### Results for crystals of space group Cm: density and bulk modulus

We calculate the density and bulk modulus of 8 crystals of space group Cm with MACE-MPA-0, using MACE, and collect the values in the table below. The mean atomic mass column derives from the formula of each crystal, not from the calculations.

| crystal | density (g/cm³) | bulk modulus (GPa) | mean atomic mass (u) |
|---|---|---|---|
| YAl4Ga3N8 | 4.515 | 162.5 | 32.4 |
| AlIn5As2P4 | 4.577 | 67.7 | 72.9 |
| Zn2Al3GaO8 | 4.681 | 181.2 | 29.2 |
| VMn2BiO7 | 5.650 | 92.8 | 43.8 |
| AlGa4InN6 | 5.754 | 155.1 | 42.1 |
| Ta3Nb3As2P4 | 9.378 | 207.3 | 91.3 |
| ZrW3Si4Ge | 10.193 | 186.3 | 92.0 |
| TaNbN | 11.642 | 276.9 | 96.0 |

The highest bulk modulus belongs to TaNbN (276.9 GPa), the lowest to AlIn5As2P4 (67.7 GPa). In general, the bulk modulus rises with the density, although not in every case. Counter to this tendency, the bulk modulus of VMn2BiO7 (92.8 GPa) is lower than that of YAl4Ga3N8 (162.5 GPa), even though the density of VMn2BiO7 is higher (5.650 g/cm³ vs 4.515 g/cm³). The comparison of AlGa4InN6 with Zn2Al3GaO8 gives another counterexample. Although AlGa4InN6 has the higher density of the two (5.754 g/cm³ against 4.681 g/cm³), its bulk modulus is lower than that of Zn2Al3GaO8, at 155.1 GPa against 181.2 GPa. Some of the crystals here exist only on paper, and calculations like these do not tell which of them can be made.